The table lists the surface energy and density of states near the Fermi level of 13 films with (110) faces. All values were calculated with PBEsol in VASP 6.6.1.

<table>
<tr><th>crystal</th><th>crystal structure</th><th>film</th><th>surface energy (J/m²)</th><th>DOS within 0.2 eV of the Fermi level (states/eV per atom)</th></tr>
<tr><td>Pt(110)</td><td>fcc</td><td>6.9 Å</td><td>2.266</td><td>1.9</td></tr>
<tr><td>NiPd(110)</td><td>P4/mmm</td><td>3.8 Å</td><td>2.066</td><td>1.7</td></tr>
<tr><td>CoRu2Sn(110)</td><td>Heusler</td><td>4.3 Å</td><td>1.722</td><td>1.6</td></tr>
<tr><td>TiVFe2(110)</td><td>P4/mmm</td><td>4.1 Å</td><td>2.552</td><td>1.1</td></tr>
<tr><td>ZnCoRuGe(110)</td><td>F-43m</td><td>6.2 Å</td><td>1.806</td><td>1.0</td></tr>
<tr><td>Ni2Mo(110)</td><td>Immm</td><td>4.2 Å</td><td>2.462</td><td>1.0</td></tr>
<tr><td>MgSc2Al(110)</td><td>Heusler</td><td>9.7 Å</td><td>1.384</td><td>1.0</td></tr>
<tr><td>RhPb(110)</td><td>CsCl type</td><td>4.7 Å</td><td>0.598</td><td>0.9</td></tr>
<tr><td>CeHfN2(110)</td><td>P4/mmm</td><td>9.5 Å</td><td>0.980</td><td>0.9</td></tr>
<tr><td>TiAl2Cu(110)</td><td>P4/mmm</td><td>8.1 Å</td><td>1.578</td><td>0.6</td></tr>
<tr><td>Li2AuSn(110)</td><td>F-43m</td><td>6.8 Å</td><td>0.841</td><td>0.4</td></tr>
<tr><td>LuH2(110)</td><td>fluorite</td><td>3.5 Å</td><td>1.314</td><td>0.3</td></tr>
<tr><td>HfTiCrN3(110)</td><td>I4mm</td><td>8.6 Å</td><td>1.357</td><td>0.3</td></tr>
</table>

There is a trend in the table. Crystals with a higher density of states near the Fermi level tend to have a higher surface energy. RhPb(110) does not fit the trend when compared with HfTiCrN3(110). It has the higher density of states near the Fermi level of the two (0.9 states/eV per atom and 0.3 states/eV per atom). However, its surface energy is lower (0.598 J/m² and 1.357 J/m²).